# A worked example: distance to the site's neighbours and change in volume per atom in point defects in crystals that contain lead

We calculated the distance to the site's neighbours and change in volume per atom of 13 point defects in crystals that contain lead with LDA, running the calculations in CP2K. The table gathers the results.

```
crystal,crystal structure,defect,mean distance to neighbours (Å),change in volume (%)
NaPb3,Cu3Au type,16.7% In,3.335,-2.23
RbPb2I5,I4/mcm,5% Se,3.088,-0.45
SnPbI4,R-3m,25% Te,2.979,-6.00
SnPb4Se5,I4/mmm,12.5% In,2.953,-0.97
Ti3Pb,P6_3/mmc,"16.7% Mg, +1.2% biaxial strain in the (0001) plane",2.932,-0.11
Pb2Bi2Te5,P-3m1,12.5% Ga,2.785,-1.77
Ni3Pb2Se2,R-3m,25% Ga,2.757,-4.15
Pb4SeS3,Cmmm,"25% Al, +1.5% biaxial strain in the (001) plane",2.732,-7.96
Ti2Pb2P3F3,Pmmm,"Si-doped, cell of 30 atoms",2.612,-0.12
Si3Sn2Pb3,P3m1,16.7% P,2.582,0.62
SiGePbC,P3m1,25% Sb,2.516,4.60
Si3Pb3N8,C2,6.25% S,2.245,5.09
Si5PbC6,P3m1,16.7% N,1.824,5.88
```

A crystal with a larger change in volume per atom will, more often than not, have a smaller distance to the site's neighbours. RbPb2I5 with 5% Se and Pb4SeS3 with 25% Al run against this tendency. RbPb2I5 with 5% Se has the larger change in volume per atom of the two (-0.45 % and -7.96 %), while its distance to the site's neighbours is larger (3.088 Å and 2.732 Å).